Calculations with PBEsol in the unnamed plane-wave code supplied the densities shown here for 9 crystals that contain nitrogen. Only the formula is needed for the mean atomic mass, so it is not a result of the calculations.

| crystal | density (g/cm³) | mean atomic mass (u) |
|---|---|---|
| ScAlN2 (Cmmm) | 3.254 | 25 |
| NbAlCN (P3m1) | 4.880 | 36 |
| YSc2N3 (I4/mmm) | 4.969 | 37 |
| Ti2CN (R-3m) | 5.272 | 30 |
| Ga2In3N5 (Imm2) | 6.706 | 55 |
| ZrTi2NbN4 (R3m) | 6.825 | 42 |
| ScIn3N4 (Pm-3m) | 7.549 | 56 |
| TaNbVN3 (Amm2) | 10.215 | 61 |
| Ti2Ta3NbN6 (P-6m2) | 11.199 | 68 |

Mean atomic mass and density tend to rise together here: where the mean atomic mass is higher, the density is usually higher too. For NbAlCN (mean atomic mass 36 u, density 4.880 g/cm³) and Ti2CN (mean atomic mass 30 u, density 5.272 g/cm³), the tendency fails: the higher mean atomic mass belongs to NbAlCN, yet its density is lower. For NbAlCN, the heavier atoms do not make it the denser crystal. Each atom occupies 12.4 Å³, compared with 9.6 Å³ for Ti2CN, and density is mean atomic mass divided by volume per atom. That settles which of the two is less dense. The 4 crystals that contain niobium have a mean density of 8.280 g/cm³, the others one of 5.550 g/cm³.